The density and bulk modulus of crystals that contain calcium

Calculated density and bulk modulus are given for 13 crystals that contain calcium. The calculations were done with PET-OMat-S in UPET.

```
crystal        structure  density (g/cm³)  bulk modulus (GPa)
CaMgGe      half-Heusler              2.9               35.66
CaYMg4             P-6m2              2.3               36.24
CaMn3Te4           P-3m1              5.7               37.26
Ca4NbSbS8           C2/m              3.0               39.71
CaSn3         Cu3Au type              6.0               42.82
SrCaCu2Sb2         P-3m1              5.5               49.27
Ca2Y2As2C          P-6m2              3.8               56.67
CaLaAl8             Cmmm              3.1               61.96
CaZn2Pd3          P6/mmm              7.4               94.24
CaZrMn4Si4          C2/m              5.1              129.70
CaHfPd10          P6/mmm             10.0              134.27
Ca2ZrPtO6           C2/m              6.2              136.06
CaHfNi4Si4          C2/m              6.5              140.60
```

At the top of the range in density stands CaHfPd10, with 10.0 g/cm³. At the bottom stands CaYMg4, with 2.3 g/cm³. The bulk modulus and the density tend to rise together. A higher bulk modulus is mostly found with a higher density. One exception is CaLaAl8 compared with CaMn3Te4: CaLaAl8 has the higher bulk modulus of the two (61.96 GPa against 37.26 GPa), yet its density is lower (3.1 g/cm³ against 5.7 g/cm³). The bulk modulus is almost equal for CaHfPd10 (134.27 GPa) and Ca2ZrPtO6 (136.06 GPa). The density, however, is 10.0 g/cm³ for CaHfPd10 and 6.2 g/cm³ for Ca2ZrPtO6.